# Computed density of states near the Fermi level and maximum atomic spin moment of selected crystals that contain iron

This table holds calculated density of states near the Fermi level and maximum atomic spin moment for 16 crystals that contain iron. The calculations were done in FLEUR at the revPBE level. We took the crystal structures from an earlier relaxation with PBEsol. The mean atomic mass in the table is not a result of the calculations. It follows directly from the formula.

\begin{tabular}{lrrrr}
\hline
crystal & structure & DOS within 0.2 eV of the Fermi level (states/eV per atom) & max. spin moment of an atom (μB) & mean atomic mass (u) \\
\hline
FeCuCl4 & Cmmm & 0.672 & 3.692 & 44 \\
MnFeCoNi5 & Pmm2 & 0.739 & 3.123 & 58 \\
FeCoAuPd & Pmmm & 0.821 & 3.081 & 105 \\
FeCoCuPd & Pmmm & 0.778 & 2.978 & 71 \\
Fe2Ni5Pt & P4/mmm & 0.761 & 2.970 & 75 \\
FePd & R-3m & 0.821 & 2.916 & 81 \\
FePt & R-3m & 0.738 & 2.907 & 125 \\
Fe4Co3Rh & P4/mmm & 0.784 & 2.871 & 63 \\
Fe4N & Pm-3m & 1.285 & 2.867 & 47 \\
Fe3Co2 & I4/mmm & 0.641 & 2.770 & 57 \\
MnFeNiPt & Pmmm & 1.113 & 2.761 & 91 \\
Fe2CoPt & Pmmm & 1.024 & 2.708 & 91 \\
LaFeO3 & R-3c & 0.509 & 2.642 & 49 \\
MnFeCoPd & Pmmm & 1.544 & 2.561 & 69 \\
Fe2Ni & CdI2 type & 1.194 & 2.487 & 57 \\
AlFe2Rh & P4/mmm & 0.719 & 2.123 & 60 \\
\hline
\end{tabular}

Sorting the crystals by density of states near the Fermi level does not bring the maximum atomic spin moment into any recognisable order.